I calculated the minimum optical phonon frequency and formation energy of 15 crystals of three elements with PBE, using Quantum ESPRESSO 7.5, and the values are collected in the table below.

```
crystal       structure  min. optical phonon at Γ (cm⁻¹)  formation energy (eV/atom)
HfGeO4          P-42_1m                             96.1                      −2.477
Mg2ZnO3           P-3m1                            125.5                      −2.209
MgZn2O3            P3m1                             78.9                      −1.821
Sc2InN3            Immm                            129.4                      −1.139
Al2CdSe4         spinel                             71.2                      −0.765
NbMoN2            P-3m1                            188.8                      −0.719
HfTiC              Cmmm                             71.7                      −0.674
Nb2AsP3              Cm                            151.4                      −0.670
CdPbI4           P4/mmm                            −67.9                      −0.495
Al3Ga2As5         I-4m2                             60.5                      −0.431
KAgO       half-Heusler                             64.4                      −0.347
Ga3BiAs2          I-4m2                             40.7                      −0.177
ZrSi5C6            P3m1                             18.1                      −0.145
PdMoGe           P4/nmm                             75.6                      −0.100
LiGaC          P6_3/mmc                            −39.8                       0.226
```

- Where the formation energy is higher, the minimum optical phonon frequency is mostly lower.
- PdMoGe and CdPbI4 don't fit the trend. Although PdMoGe has the higher formation energy (−0.100 eV/atom versus −0.495 eV/atom), its minimum optical phonon frequency is higher: 75.6 cm⁻¹ against −67.9 cm⁻¹.
- The spread in minimum optical phonon frequency is set by NbMoN2, at 188.8 cm⁻¹, and CdPbI4, at −67.9 cm⁻¹.
- I averaged the minimum optical phonon frequency separately: 16.7 cm⁻¹ for the 3 crystals that contain carbon, and 84.5 cm⁻¹ for the rest.

I should explain the minus signs in the phonon table. Each one marks an imaginary frequency, which means the structure would not stay in this form.